### Results for crystals that contain molybdenum: mean nearest-neighbour distance and formation energy

We calculated mean nearest-neighbour distance and formation energy for 13 crystals that contain molybdenum with PET-OMAD-S+D3(BJ). UPET was used for all runs. The results are listed below.

```
crystal       structure  mean nearest-neighbour distance (Å)  formation energy (eV/atom)
MoTeSe           P6_3mc                               2.5718                     -0.4587
MoTeSe               Cm                               2.5685                     -0.4570
W2Mo2Te5SeS2         Pm                               2.5478                     -0.3984
WMoSe4            P-6m2                               2.5059                     -0.6359
Mo4Te2Se5S           Pm                               2.5053                     -0.6167
WMoTe2S2             Cm                               2.4937                     -0.5674
Mo2Se3S           P-3m1                               2.4612                     -0.7932
WMo2Se4S2            Cm                               2.4466                     -0.7937
MoSeS             P-6m2                               2.4410                     -0.8850
MoSeS             P-3m1                               2.4212                     -0.8901
W3MoSe2S6            Cm                               2.4054                     -0.9329
Mo4SeS7              Pm                               2.3879                     -1.0411
WMo3S8             Pmm2                               2.3804                     -1.0758
```

Crystals with a higher formation energy mostly have a larger mean nearest-neighbour distance as well. W2Mo2Te5SeS2 and MoTeSe (P6_3mc) go against this tendency. W2Mo2Te5SeS2 has the higher formation energy of the two (-0.3984 eV/atom against -0.4587 eV/atom). Yet its mean nearest-neighbour distance is smaller: 2.5478 Å against 2.5718 Å. Averaged over the 5 crystals that contain tellurium, the formation energy is -0.4996 eV/atom. Over the remaining crystals it is -0.8810 eV/atom. The highest formation energy is found for W2Mo2Te5SeS2, with -0.3984 eV/atom. The lowest is found for WMo3S8, with -1.0758 eV/atom.